Calculations with PBEsol in VASP were carried out for 13 crystals of space group P4/nmm, and the resulting volume per atom, density and maximum zone-centre phonon frequency without LO shift are tabulated below. It should be kept in mind that the mean atomic mass depends only on the formula and is not a computed result.

| crystal | volume per atom (Å³) | mean atomic mass (u) | density (g/cm³) | max. phonon at Γ, no LO shift (cm⁻¹) |
|---|---|---|---|---|
| SrCaF4 | 14.64 | 33.9 | 3.851 | 404.9 |
| NbNO5 | 10.59 | 26.7 | 4.185 | 1032.3 |
| SrTiN2 | 14.24 | 40.9 | 4.767 | 811.7 |
| MgAgP | 17.26 | 54.4 | 5.231 | 330.6 |
| KZnBi | 29.95 | 104.5 | 5.794 | 152.9 |
| ZrSiSe | 17.98 | 66.1 | 6.103 | 337.0 |
| NaHgP | 22.04 | 84.9 | 6.392 | 264.4 |
| LaVBN | 13.79 | 53.7 | 6.464 | 1021.8 |
| LaCuTeO | 19.61 | 86.5 | 7.325 | 403.3 |
| CuSn | 18.41 | 91.1 | 8.222 | 181.2 |
| InBi | 29.29 | 161.9 | 9.179 | 121.0 |
| ZrCuPb2 | 21.16 | 142.3 | 11.168 | 164.6 |
| CoRu | 11.88 | 80.0 | 11.184 | 251.7 |

If the crystals are compared pairwise, the one with the higher mean atomic mass mostly also has the higher density. Exceptions do occur. For KZnBi, a mean atomic mass of 104.5 u is found together with a density of 5.794 g/cm³, and for CoRu, a mean atomic mass of 80.0 u together with a density of 11.184 g/cm³. Thus KZnBi has the higher mean atomic mass, but its density is lower. Although the atoms of KZnBi are heavier, KZnBi is the less dense of the two. This is explained by the volume per atom: 29.95 Å³ for KZnBi against 11.88 Å³ for CoRu. Since density is mean atomic mass divided by volume per atom, the larger volume more than makes up for the heavier atoms. The density ranges from 3.851 g/cm³ for SrCaF4 to 11.184 g/cm³ for CoRu.